Table of mean nearest-neighbour distance and surface energy for films that contain silver

For 18 films that contain silver we calculated mean nearest-neighbour distance and surface energy with PET-MAD-S 1.6, using UPET, and collected the results in the table.

```json
[
  {"crystal": "Hf4CuAg(100)", "crystal structure": "C2/m", "film": "22.7 Å", "mean nearest-neighbour distance (Å)": 2.842, "surface energy (J/m²)": 2.74},
  {"crystal": "AgW3(010)", "crystal structure": "Cmmm", "film": "8.8 Å", "mean nearest-neighbour distance (Å)": 2.653, "surface energy (J/m²)": 2.64},
  {"crystal": "Th2Ag(101)", "crystal structure": "I4/mcm", "film": "9.1 Å", "mean nearest-neighbour distance (Å)": 3.069, "surface energy (J/m²)": 1.28},
  {"crystal": "LuYAgOs(110)", "crystal structure": "F-43m", "film": "4.8 Å", "mean nearest-neighbour distance (Å)": 2.767, "surface energy (J/m²)": 1.26},
  {"crystal": "ZrAg5(110)", "crystal structure": "P4/mmm", "film": "6.2 Å", "mean nearest-neighbour distance (Å)": 2.853, "surface energy (J/m²)": 1.22},
  {"crystal": "AgAu4(001)", "crystal structure": "C2/m", "film": "12.3 Å", "mean nearest-neighbour distance (Å)": 2.830, "surface energy (J/m²)": 1.01},
  {"crystal": "AlAg(10-11)", "crystal structure": "R-3m", "film": "7.7 Å", "mean nearest-neighbour distance (Å)": 2.682, "surface energy (J/m²)": 0.97},
  {"crystal": "Ag3Au(0001)", "crystal structure": "P6_3/mmc", "film": "4.7 Å", "mean nearest-neighbour distance (Å)": 2.900, "surface energy (J/m²)": 0.89},
  {"crystal": "Cu2AgSn(100)", "crystal structure": "Pmmn", "film": "8.8 Å", "mean nearest-neighbour distance (Å)": 2.621, "surface energy (J/m²)": 0.86},
  {"crystal": "InAg3(11-20)", "crystal structure": "P-6m2", "film": "4.6 Å", "mean nearest-neighbour distance (Å)": 2.798, "surface energy (J/m²)": 0.82},
  {"crystal": "BaAg2As2(100)", "crystal structure": "I4/mmm", "film": "9.0 Å", "mean nearest-neighbour distance (Å)": 2.743, "surface energy (J/m²)": 0.80},
  {"crystal": "Ag2F(11-20)", "crystal structure": "CdI2 type", "film": "4.4 Å", "mean nearest-neighbour distance (Å)": 2.398, "surface energy (J/m²)": 0.78},
  {"crystal": "GaAg2BS4(100)", "crystal structure": "I-4", "film": "5.5 Å", "mean nearest-neighbour distance (Å)": 2.094, "surface energy (J/m²)": 0.56},
  {"crystal": "TiAg4S4(100)", "crystal structure": "I-42m", "film": "11.8 Å", "mean nearest-neighbour distance (Å)": 2.377, "surface energy (J/m²)": 0.48},
  {"crystal": "AgF(001)", "crystal structure": "rock salt", "film": "9.8 Å", "mean nearest-neighbour distance (Å)": 2.406, "surface energy (J/m²)": 0.35},
  {"crystal": "TlAgSe(010)", "crystal structure": "Pnma", "film": "6.9 Å", "mean nearest-neighbour distance (Å)": 2.711, "surface energy (J/m²)": 0.29},
  {"crystal": "LiAgF4(001)", "crystal structure": "P2_1/c", "film": "8.1 Å", "mean nearest-neighbour distance (Å)": 1.851, "surface energy (J/m²)": 0.27},
  {"crystal": "AgBr(11-20)", "crystal structure": "wurtzite", "film": "13.1 Å", "mean nearest-neighbour distance (Å)": 2.635, "surface energy (J/m²)": 0.09}
]
```

In most pairs, the crystal with the larger mean nearest-neighbour distance also has the higher surface energy. The tendency does not hold for Ag3Au(0001) and AgW3(010). The mean nearest-neighbour distance of Ag3Au(0001) is larger, at 2.900 Å against 2.653 Å, but its surface energy is lower: 0.89 J/m² against 2.64 J/m².

A close match in mean nearest-neighbour distance does not mean a close surface energy: Hf4CuAg(100) (2.842 Å, 2.74 J/m²) and ZrAg5(110) (2.853 Å, 1.22 J/m²) show this. Of all entries, Th2Ag(101) has the largest mean nearest-neighbour distance (3.069 Å) and LiAgF4(001) the smallest mean nearest-neighbour distance (1.851 Å).